Crystals of space group Cm: net spin moment per atom and band gap on the k-point mesh

For 14 crystals of space group Cm, we calculated the net spin moment per atom and band gap on the k-point mesh. The calculations used r2SCAN and were carried out in VASP 6.6.1. The geometries used here were relaxed in advance with PBE+U. A gap below 0.1 eV counts as zero. The mean atomic mass needs no simulation. Each formula determines it.

| crystal | net moment per atom (μB) | gap on the k-point mesh (eV) | mean atomic mass (u) |
|---|---|---|---|
| Cr3Fe2CoO8 | 0.028 | 0.00 | 32.47 |
| NaV3Ni2O8 | 0.135 | 0.00 | 30.09 |
| VCr3Ni2O8 | 0.072 | 0.00 | 32.31 |
| V3AlAgO8 | 0.231 | 0.00 | 31.97 |
| LiMn3Co2O8 | 0.714 | 0.43 | 29.83 |
| Rb2Co2O3F2 | 0.000 | 0.50 | 41.64 |
| Na8Mn2Cu3O10 | 0.478 | 0.68 | 28.02 |
| VTl3F7 | 0.091 | 0.69 | 72.46 |
| Cs2Co2As2O7 | 0.000 | 0.76 | 49.66 |
| Zn3InFeO6 | 0.000 | 1.40 | 42.07 |
| Rb3Ti7FeO17 | 0.179 | 1.40 | 32.83 |
| Co5B3O9F | 0.167 | 1.43 | 27.23 |
| Na3Ti7FeO17 | 0.179 | 1.45 | 26.14 |
| K3Ti7FeO17 | 0.179 | 1.48 | 27.86 |

Sorting the crystals by band gap on the k-point mesh does not sort them by mean atomic mass in any recognisable way. The band gap on the k-point mesh of Na8Mn2Cu3O10 is 0.68 eV, and that of VTl3F7 is 0.69 eV. These are nearly the same. The mean atomic mass, 28.02 u against 72.46 u, is clearly not.